# Maximum gap near the Fermi level and maximum atomic spin moment of point defects in crystals that contain nitrogen

Calculations with r2SCAN+rVV10, carried out in the unnamed plane-wave code, yielded the maximum gap near the Fermi level and maximum atomic spin moment of the 7 point defects in crystals that contain nitrogen shown in the table. Relaxation of the crystal structures had been carried out with PBEsol before these calculations.

```
crystal	crystal structure	defect	max. gap near the Fermi level (eV)	max. spin moment of an atom (μB)
Nb2Ag2N3F3	C2	25% Co	0.64	1.773
SiGeSnN4	Cm	Ge vacancy (6-fold site), cell of 27 atoms	0.92	0.503
AlGaIn2N4	P2_1	Fe-doped, cell of 32 atoms	0.95	3.571
HfGe2N4	Cc	C-doped, cell of 28 atoms	0.99	0.387
Ge2SiN4	Pm	Si vacancy (site 2 of 2), cell of 41 atoms	2.24	0.774
Mg4Si2GeSnN8	P1	Mg vacancy (site 2 of 4), cell of 31 atoms	2.33	0.386
BN	wurtzite	N vacancy, cell of 35 atoms	3.46	0.203
```

A larger maximum gap near the Fermi level is in general accompanied by a smaller maximum atomic spin moment. An exception is formed by Fe-doped AlGaIn2N4 and Nb2Ag2N3F3 with 25% Co: Fe-doped AlGaIn2N4 has the larger maximum gap near the Fermi level (0.95 eV against 0.64 eV), yet its maximum atomic spin moment is larger (3.571 μB against 1.773 μB).